This table holds calculated values of the density, Debye temperature, elastic constant C33 and Poisson's ratio for 18 crystals of three elements. The calculations were done in UPET 0.3.1 at the PET-OMAD-S level.

| crystal | density (g/cm³) | elastic Debye temperature (K) | C33 (GPa) | Poisson's ratio |
|---|---|---|---|---|
| InCuO2 (R-3m) | 6.40 | 319.16 | 332.32 | 0.385 |
| NbAlRu2 (P4/mmm) | 9.32 | 480.84 | 396.87 | 0.279 |
| SrGa2Ir3 (P6/mmm) | 12.81 | 315.95 | 294.35 | 0.295 |
| CuAuSn2 (P-3m1) | 10.19 | 204.23 | 151.54 | 0.350 |
| HfTaCu2 (P-6m2) | 12.77 | 172.86 | 248.44 | 0.427 |
| AlMo3C2 (P6_3/mmc) | 7.75 | 526.81 | 332.72 | 0.291 |
| HfSnS4 (I-4) | 4.21 | 143.63 | 25.22 | 0.251 |
| ZnAl2Te4 (P-42m) | 5.02 | 215.85 | 52.74 | 0.260 |
| CsLuS2 (R-3m) | 5.75 | 209.78 | 98.21 | 0.285 |
| SiSn2C5 (R3m) | 5.53 | 414.53 | 350.38 | 0.363 |
| Mg2TeS (R3m) | 3.14 | 228.18 | 73.59 | 0.358 |
| ReMoO6 (P4mm) | 5.86 | 605.73 | 396.77 | 0.288 |
| TaSiGe (P4/nmm) | 9.84 | 400.77 | 301.96 | 0.260 |
| AlIn5N6 (P3m1) | 6.46 | 390.75 | 248.21 | 0.333 |
| WPbS4 (I4_1/a) | 5.86 | 167.15 | 48.50 | 0.364 |
| NbCu3Se4 (I-42m) | 5.89 | 192.27 | 88.76 | 0.409 |
| GaIr2Bi (P-6m2) | 14.70 | 215.06 | 288.73 | 0.368 |
| TaNbC (P3m1) | 11.54 | 390.70 | 372.80 | 0.310 |

NbAlRu2 has the highest elastic constant C33 of the table, 396.87 GPa. At the other end is HfSnS4, with 25.22 GPa. Crystals with a higher Debye temperature mostly have a higher elastic constant C33 as well, although this is a tendency rather than a strict rule.

Compare ZnAl2Te4 with HfTaCu2. Although the Debye temperature of ZnAl2Te4 (215.85 K) is higher than that of HfTaCu2 (172.86 K), the elastic constant C33 of ZnAl2Te4 (52.74 GPa) is lower than that of HfTaCu2 (248.44 GPa). Likewise, Mg2TeS and CuAuSn2 do not follow the tendency. With 228.18 K, the Debye temperature of Mg2TeS is higher than the 204.23 K of CuAuSn2, but its elastic constant C33 of 73.59 GPa is lower than the 151.54 GPa found for CuAuSn2.